**Computed surface energy and work function for a set of films with (010) faces that contain niobium**

The following values of surface energy and work function for 17 films with (010) faces that contain niobium are calculated, not measured. The calculations used PBE as implemented in CP2K 2026.2.

```
crystal,crystal structure,film,surface energy (J/m²),work function (eV)
ZrTiNb2N4(010),C2/m,4.7 Å,2.5,3.568
HfNbAl6(010),C2/m,9.7 Å,1.9,4.404
NbAs2(010),C2/m,3.4 Å,1.1,5.029
NbWO4(010),Cmmm,14.2 Å,1.0,5.121
Nb2W3(010),Fmmm,9.1 Å,2.8,4.702
ZrTiNbN3(010),Imm2,6.6 Å,1.3,2.795
NbMo(010),Cmmm,4.6 Å,2.5,4.669
ZrHfNbN3(010),Imm2,4.5 Å,1.4,2.643
TaNbN2(010),Imm2,7.2 Å,3.2,4.820
TaNbP2(010),Imm2,5.0 Å,2.7,4.742
Ta3Nb(010),Cmmm,9.4 Å,2.3,4.872
TiNb2C3(010),Immm,4.4 Å,1.7,3.632
TaNb2C3(010),Immm,9.0 Å,1.5,3.738
NbW(010),Cmme,9.1 Å,2.7,4.588
HfTa2NbO8(010),Imm2,10.5 Å,0.9,3.300
YNbSi4(010),Amm2,7.3 Å,1.5,4.505
TaNbC2(010),C2/m,4.7 Å,3.4,4.165
```

- NbWO4(010) has the largest work function in the table, at 5.121 eV, while ZrHfNbN3(010) has the smallest, at 2.643 eV.
- The work function and the surface energy do not appear to be related in any consistent way here.
- NbW(010) and YNbSi4(010) have almost the same work function (4.588 eV and 4.505 eV) but clearly different values of surface energy (2.7 J/m² and 1.5 J/m²).